The chgnet package calculations with CHGNet 0.3.0 supplied the mean nearest-neighbour distance and shear modulus of the 10 crystals that contain lead tabulated below.

| crystal | mean nearest-neighbour distance (Å) | shear modulus (GPa) |
|---|---|---|
| LiPb (CsCl type) | 3.0828 | 4.19 |
| LaPb3 (Cu3Au type) | 3.5224 | 10.88 |
| SnPbO3 (cubic perovskite) | 2.2342 | 55.52 |
| Ba2PbO4 (I4/mmm) | 2.3032 | 31.95 |
| WSn3Pb3O12 (R3) | 2.0937 | 39.41 |
| Hf2SiPbO8 (P2) | 1.9246 | 75.91 |
| HfPbO3 (cubic perovskite) | 2.2490 | 59.95 |
| Pt3Pb (Cu3Au type) | 2.9223 | 21.08 |
| PbSe (rock salt) | 3.1088 | 4.21 |
| Ba3PbO (Pm-3m) | 3.0056 | 8.94 |

The mean nearest-neighbour distance and the shear modulus mostly move in opposite directions in this table. Compared with LiPb, LaPb3 has a larger mean nearest-neighbour distance, 3.5224 Å against 3.0828 Å. Even so, its shear modulus of 10.88 GPa is higher than that of LiPb, 4.19 GPa. Among the 6 crystals that contain oxygen, the shear modulus averages 45.28 GPa. The remaining crystals average 10.09 GPa. Of the crystals listed, Hf2SiPbO8 has the highest shear modulus, 75.91 GPa, and LiPb the lowest, 4.19 GPa.